This entry covers 11 crystals of space group P3m1. Their volume per atom, formation energy and density come from PBEsol calculations run in VASP 6.6.1. The column for the mean atomic mass is taken from the formula rather than from the calculations.

| crystal | volume per atom (Å³) | formation energy (eV/atom) | mean atomic mass (u) | density (g/cm³) |
|---|---|---|---|---|
| SiPb3 | 34.988 | 0.4400 | 162.42 | 7.71 |
| AlInBi2 | 34.856 | 0.1028 | 139.94 | 6.67 |
| MgCu2Te3 | 26.971 | -0.2055 | 89.03 | 5.48 |
| AlIn7Sb5N3 | 25.976 | 0.2089 | 92.60 | 5.92 |
| CaGeP2 | 25.654 | -0.1921 | 43.66 | 2.83 |
| Al4BiAs3 | 24.945 | -0.2438 | 67.71 | 4.51 |
| Sc2AlGaP4 | 22.917 | -0.6246 | 38.81 | 2.81 |
| In2AgAuPd2 | 17.050 | -0.3244 | 124.55 | 12.13 |
| Cu5Au4Sn3 | 16.262 | 0.0255 | 121.81 | 12.44 |
| Zn5CoO6 | 11.762 | -1.3351 | 40.15 | 5.67 |
| VCr7N8 | 7.931 | -0.8187 | 32.94 | 6.90 |

The largest volume per atom belongs to SiPb3, and the smallest to VCr7N8. The volume per atom mostly rises along with the formation energy. It does not hold for Cu5Au4Sn3 and Al4BiAs3. Here the crystal with the higher formation energy, Cu5Au4Sn3 (0.0255 eV/atom against -0.2438 eV/atom), is also the one whose volume per atom is smaller (16.262 Å³ against 24.945 Å³).

Calculations of this type leave open whether every one of these crystals can be made, and some have only ever existed on paper.